We calculate the density of states near the Fermi level, work function, net spin moment per atom and surface energy of 7 films with (110) faces with PBE, using GPAW, and collect the results in the table below.

```
crystal        crystal structure    film  DOS within 0.2 eV of the Fermi level (states/eV per atom)  work function (eV)  net moment per atom (μB)  surface energy (J/m²)
CoRh(110)                 P4/mmm   5.6 Å                                                       1.73               4.839                     0.928                    2.4
NiPt(110)                 P4/mmm   3.8 Å                                                       1.54               5.397                     0.649                    2.0
Fe2CoCu(110)                Pmmm   8.3 Å                                                       1.02               4.835                     1.743                    2.0
HfCo(110)              CsCl type   6.7 Å                                                       0.68               4.013                     0.046                    1.8
Al2CoPt(110)              P4/mmm   4.2 Å                                                       0.77               4.903                     0.154                    1.6
CoCuAuPt(110)               Pmm2   4.4 Å                                                       0.94               5.094                     0.598                    1.3
CoGe(110)              CsCl type  10.4 Å                                                       0.59               4.516                     0.334                    0.9
```

- The surface energy and the density of states near the Fermi level tend to move together: where the surface energy is higher, the density of states near the Fermi level is usually higher too.
- A case that does not fit is the comparison of HfCo(110) (surface energy 1.8 J/m², density of states near the Fermi level 0.68 states/eV per atom) with CoCuAuPt(110) (surface energy 1.3 J/m², density of states near the Fermi level 0.94 states/eV per atom), where the higher surface energy is accompanied by a lower density of states near the Fermi level.
- The surface energy is highest for CoRh(110), at 2.4 J/m², and lowest for CoGe(110), at 0.9 J/m².